### Crystals with the Heusler structure that contain tungsten: Fermi velocity and net spin moment per atom

Below are Fermi velocity and net spin moment per atom for 6 crystals with the Heusler structure that contain tungsten. The values come from PBEsol calculations run in GPAW 26.7.0.

| crystal | mean Fermi velocity (×10⁵ m/s) | net moment per atom (μB) |
|---|---|---|
| TaFe2W | 3.1 | 0.7 |
| AlCo2W | 2.1 | 0.5 |
| CoW2Mo | 2.5 | 0.4 |
| Mn2AlW | 2.4 | 0.2 |
| AlFe2W | 1.9 | 0.2 |
| Co2WSi | 2.0 | 0.2 |

Net spin moment per atom and Fermi velocity tend to rise together. A larger net spin moment per atom usually comes with a higher Fermi velocity. Against the trend, AlCo2W has a larger net spin moment per atom than CoW2Mo, 0.5 μB against 0.4 μB, and a Fermi velocity that is lower, 2.1 ×10⁵ m/s against 2.5 ×10⁵ m/s.